Here you'll find 10 oxygen vacancies. For each, the defect formation energy and outward shift of the neighbours were calculated with PET-OMat-S in UPET 0.3.1.

| crystal | crystal structure | defect | defect formation energy (eV) | mean outward shift of neighbours (Å) |
|---|---|---|---|---|
| Ta2O5 | C2/c | O vacancy (site 3 of 3), cell of 27 atoms | 2.224 | −0.025 |
| ZnO | zinc blende | O vacancy, cell of 31 atoms | 0.817 | −0.165 |
| NaO | P-62m | O vacancy (site 1 of 2), cell of 35 atoms | −1.001 | −0.096 |
| GeO2 | I-42d | O vacancy, cell of 23 atoms | 0.549 | −0.265 |
| ReO3 | ReO3 type | O vacancy, cell of 31 atoms | 1.656 | 0.057 |
| TiO2 | Pnma | O vacancy (3-fold site), cell of 23 atoms | 0.332 | 0.037 |
| Hf6O | P-31c | O vacancy, cell of 41 atoms | −0.038 | −0.005 |
| CuO | P4_2/mmc | O vacancy, +1.5% biaxial strain in the (001) plane, cell of 31 atoms | 0.732 | −0.105 |
| Ag2O3 | Fdd2 | O vacancy (3-fold site), cell of 29 atoms | 0.799 | 0.022 |
| SiO2 | P4_12_12 | O vacancy, cell of 23 atoms | 0.868 | −0.301 |

Among these, the O vacancy in Ta2O5 has the highest defect formation energy (2.224 eV) and the O vacancy in NaO has the lowest defect formation energy (−1.001 eV). The outward shift of the neighbours doesn't follow the defect formation energy in any obvious pattern across this table. The defects are neutral, and their energies are for atoms exchanged with the pure elements.